### Crystals of three elements with their calculated minimum optical phonon frequency, elastic constant C33 and volume per atom

Below are 10 crystals of three elements with their minimum optical phonon frequency, elastic constant C33 and volume per atom. The values come from SevenNet-l3i5 calculations run in SevenNet. The mean atomic mass is not a calculated result. It follows from the chemical formula.

```
crystal	structure	min. optical phonon at Γ (cm⁻¹)	C33 (GPa)	volume per atom (Å³)	mean atomic mass (u)
Hf2AlC3	P-3m1	91.71	357.4	11.87	70.00
CaTeO4	I4_1/a	71.80	103.9	13.69	38.61
HfGeO4	I4_1md	88.79	439.4	11.29	52.52
KAgBr2	P-3m1	35.98	39.5	30.68	76.69
GaAlSb2	P4/mmm	29.56	116.9	23.84	85.06
Pd4Si3Ge	R3	68.06	181.2	14.76	72.82
ZrCrSb2	P-3m1	111.07	67.3	22.71	96.69
Co6NiPt	P-6m2	44.96	382.2	11.51	75.92
KSiB12	P4/mmm	-274.36	290.2	10.39	14.06
ZnPbSe2	R-3m	-64.63	105.6	24.23	107.63
```

Crystals with a larger volume per atom tend to have a lower elastic constant C33. Compare GaAlSb2 with CaTeO4. With 23.84 Å³ against 13.69 Å³, GaAlSb2 has the larger volume per atom. Its elastic constant C33, however, is higher, at 116.9 GPa against 103.9 GPa.

Co6NiPt and KSiB12 form a further exception. For Co6NiPt the volume per atom is 11.51 Å³ and for KSiB12 it is 10.39 Å³, so Co6NiPt has the larger volume per atom. Even so, the elastic constant C33 of Co6NiPt, 382.2 GPa, is higher than that of KSiB12, 290.2 GPa. The elastic constant C33 is highest for HfGeO4, at 439.4 GPa, and lowest for KAgBr2, at 39.5 GPa.

Read a negative frequency in the table as an imaginary one. Its presence means this form of the structure is not stable.